### A table of band gaps for crystals of three elements

For this part of the report we calculated the band gaps of 9 crystals of three elements using AM05 in Quantum ESPRESSO 7.5, and the results are collected in the table. All crystal structures come from an earlier relaxation with PBE. The mean atomic mass column is simply worked out from each formula.

| crystal | band gap (eV) | mean atomic mass (u) |
|---|---|---|
| MgTi2O5 (Cmcm) | 2.84 | 25 |
| Mg3ZnO4 (R3m) | 2.25 | 25 |
| MgZnF4 (Cmmm) | 4.75 | 28 |
| K4BeP2 (R-3m) | 1.18 | 32 |
| TaNbO5 (P2_1/m) | 1.90 | 51 |
| HfSnO4 (I4_1/amd) | 2.41 | 60 |
| TaNb3N4 (Pmm2) | 0.38 | 64 |
| RuBiO3 (R3c) | 0.00 | 72 |
| Ni2Pt4Ge3 (Amm2) | 0.00 | 124 |

On average, the band gap is 3.28 eV for the 3 crystals that contain magnesium and 0.98 eV for the rest. In general, the mean atomic mass goes down as the band gap goes up, although not in every case. One case that goes against this is HfSnO4 compared with K4BeP2. With a band gap of 2.41 eV against 1.18 eV, HfSnO4 has the larger band gap, but its mean atomic mass of 60 u is higher than the 32 u of K4BeP2.

We should keep in mind that AM05 usually underestimates band gaps compared with measurements.